The maximum gap near the Fermi level, change in volume per atom, distance to the site's neighbours and substitution energy of 9 mercury-doped crystals that contain oxygen were determined by PBEsol calculations in Quantum ESPRESSO and are presented below.

<table>
<tr><th>crystal</th><th>crystal structure</th><th>defect</th><th>max. gap near the Fermi level (eV)</th><th>change in volume (%)</th><th>mean distance to neighbours (Å)</th><th>substitution energy (eV)</th></tr>
<tr><td>Na3AgO</td><td>Pm-3m</td><td>Hg-doped, cell of 35 atoms</td><td>0.3</td><td>0.442</td><td>3.34</td><td>-0.6</td></tr>
<tr><td>NaAgH2O2</td><td>P2_12_12</td><td>Hg-doped, cell of 36 atoms</td><td>0.4</td><td>-0.036</td><td>2.42</td><td>0.5</td></tr>
<tr><td>NaLaO2</td><td>R-3m</td><td>Hg-doped, cell of 28 atoms</td><td>2.1</td><td>1.296</td><td>2.76</td><td>2.9</td></tr>
<tr><td>ScGa2InO6</td><td>R3</td><td>Hg-doped, cell of 40 atoms</td><td>2.2</td><td>0.766</td><td>2.30</td><td>4.7</td></tr>
<tr><td>SrLaAlO4</td><td>I4mm</td><td>Hg-doped, cell of 35 atoms</td><td>2.2</td><td>4.749</td><td>2.18</td><td>10.1</td></tr>
<tr><td>LiNbO3</td><td>R3c</td><td>Hg-doped, cell of 40 atoms</td><td>2.7</td><td>3.345</td><td>2.44</td><td>5.6</td></tr>
<tr><td>Li2TaNbO6</td><td>R3</td><td>Hg-doped, cell of 40 atoms</td><td>2.9</td><td>3.554</td><td>2.44</td><td>5.7</td></tr>
<tr><td>LaAlO3</td><td>I4/mcm</td><td>Hg-doped, cell of 40 atoms</td><td>3.1</td><td>5.240</td><td>2.16</td><td>10.7</td></tr>
<tr><td>Al3GaO6</td><td>R3</td><td>Hg-doped, cell of 40 atoms</td><td>3.3</td><td>2.684</td><td>2.23</td><td>6.5</td></tr>
</table>

The substitution energy generally follows the change in volume per atom, being higher in crystals whose change in volume per atom is larger. This tendency is not without exceptions. Although Hg-doped Na3AgO has the larger change in volume per atom (0.442 % against -0.036 % for Hg-doped NaAgH2O2), its substitution energy of -0.6 eV is lower than that of Hg-doped NaAgH2O2, 0.5 eV. The 3 crystals that contain sodium have a mean substitution energy of 0.9 eV, compared with 7.2 eV for the remaining entries. The substitution energy ranges from -0.6 eV for Hg-doped Na3AgO to 10.7 eV for Hg-doped LaAlO3. Only neutral defects are treated, and the energies are referenced to the pure elements as the source and sink of exchanged atoms.